Density and lattice parameter a of crystals of space group P6/mmm that contain gallium

We calculated density and lattice parameter a for 6 crystals of space group P6/mmm that contain gallium with SCAN, using VASP, and put the results in the table below. Just to be clear, the mean atomic mass comes from the formula, not from the calculations.

```
crystal	density (g/cm³)	mean atomic mass (u)	a (Å)
TiGa2	6.769	62.44	4.27
SrGa2Ag3	7.449	91.78	5.76
SrGa2Au3	11.327	136.33	5.92
TaGa2	11.354	106.80	4.47
SrGa2Pt3	12.661	135.38	5.59
SrGa2Ir3	12.982	133.95	5.53
```

In most cases, a crystal with a higher mean atomic mass also has a larger lattice parameter a. One exception is SrGa2Ir3 against SrGa2Ag3: SrGa2Ir3 has the higher mean atomic mass (133.95 u versus 91.78 u), but its lattice parameter a is smaller, 5.53 Å versus 5.76 Å. The range of lattice parameter a runs from 4.27 Å for TiGa2 up to 5.92 Å for SrGa2Au3.